The following table holds calculated net spin moments per atom for 16 crystals that contain fluorine. The calculations used PBEsol and were run in VASP. The column of mean atomic mass follows from the chemical formula and was not calculated.

\begin{tabular}{lrrr}
\hline
crystal & structure & net moment per atom (μB) & mean atomic mass (u) \\
\hline
GdOF & R-3m & 2.3 & 64.08 \\
CaFeSbF & P4/nmm & 0.6 & 59.17 \\
Cs2CoAgF6 & Fm-3m & 0.3 & 54.66 \\
Rb3CeF6 & Fm-3m & 0.1 & 51.05 \\
K2MnAuF6 & Fm-3m & 0.4 & 44.41 \\
MnPdF4 & Cmmm & 0.5 & 39.56 \\
ZnCoF4 & Cmmm & 0.5 & 33.38 \\
Mn2NClF2 & Pmmm & 1.1 & 32.89 \\
MnCoF4 & Cmmm & 0.3 & 31.64 \\
CrMoN3F3 & Cm & 0.1 & 30.87 \\
Mn3OF5 & P-1 & 1.6 & 30.64 \\
MgZnFe2F10 & C2 & 0.7 & 27.95 \\
MgMnF4 & Cmmm & 0.8 & 25.87 \\
NaCrF4 & Cmmm & 0.5 & 25.16 \\
KNa2VF6 & Fm-3m & 0.2 & 25.00 \\
Na4MnSiF12 & R-3m & 0.2 & 22.39 \\
\hline
\end{tabular}

Although the mean atomic mass of CrMoN3F3 (30.87 u) is close to that of Mn3OF5 (30.64 u), their net spin moments per atom differ clearly, at 0.1 μB and 1.6 μB. In this table, the mean atomic mass and the net spin moment per atom are not related in any clear way.

Not all of the crystals considered here are known to be obtainable, since calculations of this kind cannot decide the question, and some exist only on paper.